For 16 films with (11-20) faces, the electron affinity and mean nearest-neighbour distance given here were computed at the PBEsol level using SIESTA.

| crystal | crystal structure | film | electron affinity (eV) | mean nearest-neighbour distance (Å) |
|---|---|---|---|---|
| InCuO2(11-20) | P3m1 | 7.0 Å | 4.660 | 1.98 |
| Al2O3(11-20) | R-3 | 4.8 Å | 3.783 | 1.79 |
| KYS2(11-20) | R-3m | 8.1 Å | 2.027 | 2.74 |
| BaSrI2F2(11-20) | R-3m | 6.4 Å | 1.788 | 2.83 |
| GaInBiSb(11-20) | R3m | 4.5 Å | 3.566 | 2.72 |
| Zn2PI(11-20) | P3m1 | 6.0 Å | 3.216 | 2.38 |
| MgCdTe2(11-20) | R3m | 9.3 Å | 3.604 | 2.78 |
| TlSbPBr(11-20) | R3m | 6.0 Å | 3.652 | 2.74 |
| RbBrO3(11-20) | R3m | 6.1 Å | 2.676 | 1.94 |
| InAlSb2(11-20) | R3m | 8.9 Å | 3.849 | 2.72 |
| Ca2NCl(11-20) | P-3m1 | 5.4 Å | 1.370 | 2.36 |
| In2Te3(11-20) | R-3m | 4.3 Å | 4.335 | 2.81 |
| Zn2Si2BiAsP2(11-20) | – | 8 Å, Bi at the surface | 4.004 | 2.37 |
| CsAsF6(11-20) | R-3 | 7.4 Å | 4.251 | 1.95 |
| CdHgS2(11-20) | P3m1 | 8.3 Å | 4.239 | 2.49 |
| SrCuSb(11-20) | P6_3/mmc | 6.7 Å | 3.366 | 2.76 |

Of all entries, InCuO2(11-20) shows the largest electron affinity (4.660 eV). At the other end stands Ca2NCl(11-20), with 1.370 eV. Within this table, knowing the mean nearest-neighbour distance of a crystal gives little indication of its electron affinity. Although their mean nearest-neighbour distances are almost equal, at 2.74 Å and 2.72 Å, KYS2(11-20) and InAlSb2(11-20) differ markedly in electron affinity: 2.027 eV against 3.849 eV. Averaged over the 4 crystals that contain indium, the electron affinity is 4.103 eV. The remaining crystals average 3.165 eV.